Crystals of space group Amm2 that contain oxygen and their calculated minimum direct gap and volume per atom

We consider 11 crystals of space group Amm2 that contain oxygen. Their minimum direct gap and volume per atom, given in the table, are results of PBE calculations carried out in VASP. Unlike the other columns, the mean atomic mass is not calculated but obtained from the formula of each crystal.

| crystal | minimum direct gap (eV) | mean atomic mass (u) | volume per atom (Å³) |
|---|---|---|---|
| CaTi2SnO6 | 1.80 | 35 | 13.29 |
| Ba2TiPbO6 | 1.15 | 63 | 15.13 |
| Ba2ScTaO6 | 1.77 | 60 | 14.52 |
| MgCd2GeO4 | 0.57 | 48 | 14.55 |
| MgV2SiO8 | 0.83 | 24 | 11.38 |
| W2Pb6Br3ClO10 | 2.60 | 93 | 20.07 |
| RbLiTa2O6 | 2.89 | 55 | 13.11 |
| MgV2SnO8 | 0.87 | 31 | 12.50 |
| MgV2GeO8 | 0.82 | 27 | 11.82 |
| Ba3HfTi2O9 | 2.52 | 55 | 13.70 |
| Ba2CaHf3O9 | 3.90 | 66 | 14.53 |

The largest minimum direct gap in the table belongs to Ba2CaHf3O9 (3.90 eV), the smallest to MgCd2GeO4 (0.57 eV). On the whole, crystals with a larger minimum direct gap also have a higher mean atomic mass. Consider, as a counterexample, RbLiTa2O6 and Ba2TiPbO6. The minimum direct gap is 2.89 eV for RbLiTa2O6 and 1.15 eV for Ba2TiPbO6, whereas the mean atomic mass is 55 u and 63 u, so the mean atomic mass of RbLiTa2O6 is lower despite its larger minimum direct gap. The 4 crystals that contain magnesium have a mean minimum direct gap of 0.77 eV, the others one of 2.38 eV. The series MgV2SiO8 0.83 eV, MgV2GeO8 0.82 eV, MgV2SnO8 0.87 eV differs only in one element, taken from successive rows of the same group. Along it, the minimum direct gap does not vary monotonically.